# Calculated band gaps of crystals of two elements

The table lists the band gaps of 9 crystals of two elements, as calculated with DD-RSH-CAM in VASP 6.6.1. The geometries used here were obtained from an earlier relaxation with r2SCAN+D3(BJ). No calculation is involved in the mean atomic mass, which is fixed by the formula.

| crystal | band gap (eV) | mean atomic mass (u) |
|---|---|---|
| Te2C (Pnma) | 1.66 | 89.1 |
| InS (R-3m) | 1.85 | 73.4 |
| Se2C (Pbcn) | 3.83 | 56.7 |
| Se2C (R-3c) | 3.93 | 56.7 |
| Se2C (Pnma) | 4.06 | 56.7 |
| BeSe (P-3m1) | 4.35 | 44.0 |
| BeS (P-3m1) | 5.18 | 20.5 |
| CS2 (Pnma) | 5.50 | 25.4 |
| CO2 (Pbcn) | 12.40 | 14.7 |

The largest band gap in the table is found for CO2 (12.40 eV), the smallest for Te2C (1.66 eV). Crystals with a larger band gap mostly have a lower mean atomic mass. Not all crystals follow this pattern. For CS2, the band gap is 5.50 eV and thus larger than the 5.18 eV of BeS, while the mean atomic mass of CS2 (25.4 u) is higher than that of BeS (20.5 u).